The following table gives density of states near the Fermi level and work function for 8 films with (001) faces, as calculated by VASP 6.6.1 at the optB86b-vdW level. Input structures: relaxed with PBE.

```
crystal         crystal structure                     film  DOS within 0.2 eV of the Fermi level (states/eV per atom)  work function (eV)
Cu2Ir(001)                      –  11 Å, Ir at the surface                                                       0.96                 5.9
FeMo2(001)                      –  13 Å, Mo at the surface                                                       0.94                 5.1
CoNiSi2(001)                 P2_1                   13.4 Å                                                       0.49                 4.9
PtIrSi2(001)               P2_1/m                   18.3 Å                                                       0.24                 4.9
NiSi(001)                   P2_13                    4.5 Å                                                       0.42                 4.9
PdSbTe(001)                 P2_13                   13.3 Å                                                       0.45                 4.8
Ga2Ni3Sn2(001)               C2/m                   14.7 Å                                                       0.40                 4.4
Nb(001)                       bcc                   16.5 Å                                                       1.35                 3.8
```

In this table, density of states near the Fermi level does not follow work function in any clear way. The largest value of work function belongs to Cu2Ir(001) (5.9 eV), the smallest to Nb(001) (3.8 eV).